The table below lists substitution energy, change in volume per atom and distance to the site's neighbours for 13 point defects in crystals that contain germanium, all calculated with PBEsol in the unnamed code.

```
crystal,crystal structure,defect,substitution energy (eV),change in volume (%),mean distance to neighbours (Å)
GeN2,Pa-3,"B-doped, cell of 24 atoms",1.72,3.100,1.42
Si3GeO8,Cmmm,"F-doped, cell of 48 atoms",2.89,1.825,1.97
ZnGeAs2,I-42d,"Pb-doped, cell of 40 atoms",0.73,1.650,2.67
Ti8Si7Ge,Pmmm,"As-doped, cell of 32 atoms",0.16,1.240,2.77
Si6Ge3Sn2C,P1,"Sb-doped, cell of 48 atoms",0.64,0.967,2.64
ZnCu2GeTe4,I-4,"Ga-doped, cell of 32 atoms",0.36,0.955,2.65
NbWSi3Ge,Pm,"Ga-doped, cell of 24 atoms",0.70,0.736,2.70
Zr3Ti3SiGe2,P-62m,"Sb-doped, cell of 54 atoms",0.16,0.731,2.85
CuAgHgGeTe4,I-4,"Na-doped, cell of 40 atoms",-0.63,0.254,2.98
FeGe,P2_13,"Co-doped, cell of 32 atoms",-0.18,-0.099,2.63
Ni8Si3Ge,Pm,"Co-doped, cell of 24 atoms",0.05,-0.197,2.53
Pd2Pt2Si3Ge,Pm,"Ga-doped, cell of 32 atoms",-0.57,-0.265,2.64
SiGe3,Pmn2_1,"B-doped, cell of 32 atoms",0.70,-2.745,2.11
```

The change in volume per atom and the substitution energy tend to go up together: where the change in volume per atom is larger, the substitution energy is mostly higher as well. The tendency does not hold for As-doped Ti8Si7Ge compared with B-doped SiGe3. Although the change in volume per atom of As-doped Ti8Si7Ge is larger, at 1.240 % against -2.745 %, its substitution energy of 0.16 eV is lower than the 0.70 eV of B-doped SiGe3. Looking at the change in volume per atom, B-doped GeN2 sits at the top with 3.100 %, while B-doped SiGe3 is at the bottom with -2.745 %. The defect energies assume atoms are exchanged with the pure elements, and the defects carry no charge.